We calculated the effective hole mass and band gap of 13 crystals that contain zirconium with LDA, using SIESTA, and the results are collected in the table. The crystal structures were relaxed beforehand with PBE+D3(BJ). The column for mean atomic mass is determined by the formula alone, not by the calculations. As a rule, band gaps from LDA fall below the measured ones.

| crystal | mean atomic mass (u) | hole mass (mₑ) | band gap (eV) |
|---|---|---|---|
| ZrHfSi2O8 (Pmm2) | 37.82 | 2.80 | 2.683 |
| ZrHfGe2O8 (Pmm2) | 45.25 | 1.56 | 0.889 |
| ZrPtS4 (P-1) | 69.09 | 0.80 | 0.788 |
| ZrGe2SnO8 (Pmm2) | 40.27 | 1.73 | 0.678 |
| ZrHf2S6 (C2/m) | 71.17 | 0.61 | 0.620 |
| ZrHfSnS6 (P3m1) | 64.53 | 0.65 | 0.615 |
| ZrHfI2N2 (R3m) | 91.92 | 0.60 | 0.600 |
| ZrHfSeS5 (Pm) | 63.62 | 0.59 | 0.550 |
| ZrHfSeS3 (Cm) | 74.14 | 0.54 | 0.474 |
| ZrPtS4 (P2/m) | 69.09 | 0.51 | 0.460 |
| ZrTiSeS5 (Pm) | 47.30 | 0.61 | 0.405 |
| ZrHfSeS3 (P3m1) | 74.14 | 0.28 | 0.380 |
| ZrSn3Se6S2 (P3m1) | 82.11 | 0.50 | 0.358 |

If we compare the band gap with the effective hole mass, we find that the two rise together for the most part. One exception is ZrHfSeS5 compared with ZrTiSeS5. Although the band gap of ZrHfSeS5 is larger, at 0.550 eV against 0.405 eV, its effective hole mass of 0.59 mₑ is smaller than the 0.61 mₑ of ZrTiSeS5. Of all the crystals listed, ZrHfSi2O8 has the largest effective hole mass (2.80 mₑ) and ZrHfSeS3 (P3m1) the smallest (0.28 mₑ).